# Overview of the calculated elastic constant C44 and mean nearest-neighbour distance of crystals of space group Pm-3m

The table lists the calculated elastic constant C44 and mean nearest-neighbour distance of 15 crystals of space group Pm-3m. All values were obtained with LDA in SIESTA 5.4.2.

```
crystal   C44 (GPa)  mean nearest-neighbour distance (Å)
Bi                6                               3.2123
ScSn3As4         28                               2.8251
As               24                               2.7080
Ge               11                               2.6731
Hf3AlC           65                               2.3734
YIn3N4          121                               2.3446
ScIn3N4         137                               2.2921
Zr3HfN4         125                               2.2611
ZrHf3N4         130                               2.2396
Nb4C3N          164                               2.2084
HfTi3N4         156                               2.1364
Ti4C3N          198                               2.1233
Mg3ZnO4         134                               2.0961
Mg3CuO4         126                               2.0831
Mg3NiO4         129                               2.0681
```

The mean nearest-neighbour distance is largest for Bi (3.2123 Å) and smallest for Mg3NiO4 (2.0681 Å). The mean nearest-neighbour distances and elastic constants C44 in the table are broadly anticorrelated: crystals with a larger mean nearest-neighbour distance mostly show a lower elastic constant C44.

This trend is not followed by Nb4C3N and Mg3NiO4. For Nb4C3N, the mean nearest-neighbour distance is 2.2084 Å and the elastic constant C44 is 164 GPa, while for Mg3NiO4 they are 2.0681 Å and 129 GPa. Thus the mean nearest-neighbour distance of Nb4C3N is larger, but its elastic constant C44 is higher. Another deviation is observed for ScIn3N4 and Mg3CuO4. The larger mean nearest-neighbour distance is obtained for ScIn3N4 (2.2921 Å, against 2.0831 Å for Mg3CuO4), but the elastic constant C44 of ScIn3N4, 137 GPa, is higher than the value of 126 GPa obtained for Mg3CuO4.